## Calculated longitudinal speed of sound and Poisson's ratio of crystals of space group Amm2 that contain sulfur

The longitudinal speed of sound and Poisson's ratio shown here for 10 crystals of space group Amm2 that contain sulfur are calculated values. SevenNet was used, with SevenNet-l3i5 as the method. The mean atomic mass is not a calculated result but follows from the formula.

| crystal | mean atomic mass (u) | longitudinal speed of sound (km/s) | Poisson's ratio |
|---|---|---|---|
| Mn2SeSO8 | 29.1 | 4.99 | 0.28 |
| CsHf2AlS5O | 69.3 | 4.57 | 0.29 |
| Ti2SO3 | 29.3 | 7.59 | 0.31 |
| Zn4Te2SeS | 78.5 | 3.98 | 0.33 |
| Zn3CdTe2SeS | 84.3 | 3.81 | 0.34 |
| Cd4Te2SeS | 102.0 | 3.27 | 0.35 |
| ZnCdHg2S4 | 88.4 | 3.55 | 0.36 |
| ZnCd2HgS4 | 77.4 | 3.85 | 0.36 |
| Ba2Fe4Se3S3 | 69.3 | 3.42 | 0.36 |
| Ca2Ir2S5O | 64.1 | 3.97 | 0.38 |

Of all crystals in the table, Mn2SeSO8 has the lowest Poisson's ratio (0.28) and Ca2Ir2S5O the highest (0.38). Crystals with a higher Poisson's ratio tend to have a lower longitudinal speed of sound. Ca2Ir2S5O and Cd4Te2SeS go against this. Although the Poisson's ratio of Ca2Ir2S5O (0.38) is higher than that of Cd4Te2SeS (0.35), a higher longitudinal speed of sound is obtained for Ca2Ir2S5O: 3.97 km/s against 3.27 km/s. Averaged over the 4 crystals that contain oxygen, the Poisson's ratio is 0.32. For the remaining crystals, the average is 0.35.

Calculations of this kind do not show whether all of these crystals can be made. Some of them exist only on paper.